### Calculated formation energy and mean nearest-neighbour distance of crystals of space group Fmm2

With PBE in VASP 6.6.1, the formation energy and mean nearest-neighbour distance were calculated for 9 crystals of space group Fmm2, and the table collects the results.

```
crystal      formation energy (eV/atom)  mean nearest-neighbour distance (Å)
Al2In2Sb3As                      -0.176                                2.638
Na3SbSe2S2                       -0.748                                2.614
Cs2SnI3Br3                       -1.197                                3.067
Sc6GaInN8                        -1.328                                2.102
Zn2Cd2Te3Se                      -0.492                                2.633
Na3VAs2Cl2                       -0.714                                2.462
AlGa3Sb2P2                       -0.242                                2.491
TiTaAl9W                         -0.302                                2.696
Si3Ge                             0.109                                2.379
```

The values of mean nearest-neighbour distance and formation energy in the table appear unrelated. In the table, the highest formation energy belongs to Si3Ge (0.109 eV/atom) and the lowest formation energy to Sc6GaInN8 (-1.328 eV/atom).